How point defects in crystals that contain silicon compare: outward shift of the neighbours and defect formation energy

Here are 18 point defects in crystals that contain silicon with their outward shift of the neighbours and defect formation energy. None of these numbers were measured. They come from PET-MAD-S 1.6+D3(BJ) calculations run in UPET.

```
crystal     crystal structure                                                                                    defect  mean outward shift of neighbours (Å)  defect formation energy (eV)
Si2GeN4                P2_1/m                                         Ge-on-Si antisite (site 2 of 2), cell of 28 atoms                                 0.072                         2.715
Si5SnC6                    Pm                                                Si vacancy (site 3 of 5), cell of 23 atoms                                 0.300                         7.309
SiGeSnN4                   Pm                                         Sn-on-Ge antisite (site 1 of 2), cell of 28 atoms                                 0.136                         1.580
SiGe5N8                    Pm                                         Si-on-Ge antisite (site 4 of 5), cell of 28 atoms                                −0.080                        −2.482
Zn2SiGeAs4                I-4                                                       Si-on-Ge antisite, cell of 40 atoms                                −0.060                        −0.208
SiSnSe2S2                  C2                Si-on-Sn antisite, +3% biaxial strain in the (001) plane, cell of 30 atoms                                −0.265                        −0.369
Ti2Pt2SiGe                R3m                                                              Ge vacancy, cell of 23 atoms                                 0.029                         3.612
SiGe2Sn                 I-42d                Si-on-Ge antisite, −3% biaxial strain in the (001) plane, cell of 32 atoms                                −0.036                         0.086
TiSiC2                 P6_3mc                                Si-on-C antisite (next to 3 Si and 1 Ti), cell of 32 atoms                                 0.302                         2.008
HfPtSi                   Pnma                                                              Hf vacancy, cell of 23 atoms                                −0.028                         3.788
SiGe4                    C2/m                                         Si-on-Ge antisite (site 2 of 4), cell of 30 atoms                                −0.046                         0.010
SiGe7                    Cmm2  Si-on-Ge antisite (site 2 of 4), −1% biaxial strain in the (110) plane, cell of 32 atoms                                −0.046                         0.006
Si3Ge3N8                  P-6                                       N vacancy (next to 2 Ge and 1 Si), cell of 27 atoms                                −0.053                         3.501
SiC                    P6_3mc                                                 C vacancy (site 2 of 3), cell of 47 atoms                                 0.046                         4.535
NaSi2                  P4_132                                                       Na-on-Si antisite, cell of 24 atoms                                 0.215                         0.796
Ga2Si2O7                 C2/m                                                       Si-on-Ga antisite, cell of 33 atoms                                −0.233                        −1.237
Si3As4                  P-43m                                                       As-on-Si antisite, cell of 28 atoms                                 0.103                         0.660
SiSe2                    Ibam                                                              Se vacancy, cell of 35 atoms                                −0.029                         1.770
```

In most cases, the crystal with the larger outward shift of the neighbours also has the higher defect formation energy. The Na-on-Si antisite in NaSi2 and the Hf vacancy in HfPtSi go against the trend. The outward shift of the neighbours is 0.215 Å for the Na-on-Si antisite in NaSi2 and −0.028 Å for the Hf vacancy in HfPtSi. But the defect formation energy is 0.796 eV for the Na-on-Si antisite in NaSi2 and 3.788 eV for the Hf vacancy in HfPtSi, so it is lower for the Na-on-Si antisite in NaSi2. By outward shift of the neighbours, the Si vacancy in Si5SnC6 and the Si-on-C antisite in TiSiC2 are almost twins, at 0.300 Å and 0.302 Å. By defect formation energy they are not. It is 7.309 eV for the Si vacancy in Si5SnC6 and 2.008 eV for the Si-on-C antisite in TiSiC2. The 3 crystals that contain carbon have a mean outward shift of the neighbours of 0.216 Å. The others average −0.021 Å.

These are neutral defects. The energies count atoms as coming from, or going to, the pure elements.